**The band gap, electron affinity and ionisation energy of films with (100) faces**

Using GPAW at the rSCAN level, the band gap, electron affinity and ionisation energy were worked out for 9 films with (100) faces, as the table shows. The atomic positions and cells came from an earlier relaxation with PBE.

| crystal | crystal structure | film | band gap (eV) | electron affinity (eV) | ionisation energy (eV) |
|---|---|---|---|---|---|
| Si4Ge(100) | C2/m | 11.3 Å, H-capped | 1.355 | 3.6 | 5.0 |
| BaHCl(100) | P4/nmm | 11.1 Å | 3.925 | 1.1 | 5.0 |
| Te5Se(100) | P2 | 11.6 Å | 0.449 | 4.8 | 5.3 |
| GaIn2As2P(100) | I-4m2 | 8.4 Å | 1.183 | 4.1 | 5.3 |
| AlGa2As3(100) | Imm2 | 10.2 Å | 1.130 | 4.3 | 5.4 |
| AlGa2P3(100) | Cmc2_1 | 5.8 Å | 1.463 | 4.6 | 6.0 |
| LiAgF2(100) | Pmn2_1 | 7.8 Å | 1.630 | 4.6 | 6.3 |
| Ga2O3(100) | C2/m | 18.2 Å | 2.571 | 4.9 | 7.5 |
| GeO2(100) | Pbcn | 8.8 Å | 2.075 | 6.8 | 8.8 |

Among these crystals, GeO2(100) had the largest electron affinity, at 6.8 eV, and BaHCl(100) the smallest, at 1.1 eV. Broadly, the crystals with the higher ionisation energies were also those with the larger electron affinities. Not every pair followed this tendency. AlGa2As3(100) had the higher ionisation energy (5.4 eV against 5.3 eV for Te5Se(100)), yet its electron affinity was smaller: 4.3 eV against 4.8 eV.